Crystals that contain strontium: calculated density, formation energy and Poisson's ratio

Using SevenNet-l3i5+D3(BJ) as implemented in SevenNet, we computed the density, formation energy and Poisson's ratio of 9 crystals that contain strontium. The table below summarizes these values. The mean atomic mass listed here is fixed by the formula and is therefore not an outcome of the calculations.

| crystal | density (g/cm³) | mean atomic mass (u) | formation energy (eV/atom) | Poisson's ratio |
|---|---|---|---|---|
| Sr3TaAl3Si2O14 (P321) | 4.516 | 35 | -3.13 | 0.2859 |
| BaSr3Cl4F4 (I4mm) | 4.118 | 51 | -3.42 | 0.3060 |
| BaSrCl2F2 (Imma) | 4.248 | 56 | -3.42 | 0.3172 |
| SrSnO2 (P2_1/c) | 5.775 | 60 | -2.12 | 0.2729 |
| BaSr3Sn4O8 (P1) | 5.818 | 63 | -2.11 | 0.2826 |
| Ba3SrSn4O8 (P1) | 5.956 | 69 | -2.10 | 0.2888 |
| SrHf2PbO6 (Fm-3m) | 8.829 | 75 | -3.03 | 0.2701 |
| SrHf2PbO6 (Pmm2) | 8.767 | 75 | -3.04 | 0.2922 |
| Sr2I3Br (P3m1) | 4.192 | 106 | -2.09 | 0.3078 |

Crystals with a higher Poisson's ratio tend to have a lower density. An exception is SrHf2PbO6 (Pmm2): its Poisson's ratio is higher than that of SrSnO2 (0.2922 against 0.2729), yet its density is higher (8.767 g/cm³ against 5.775 g/cm³).

The values of the Poisson's ratio span from 0.2701, found for SrHf2PbO6 (Fm-3m), to 0.3172, found for BaSrCl2F2. For the 6 crystals that contain oxygen, the mean Poisson's ratio comes to 0.2821, against 0.3103 for all others.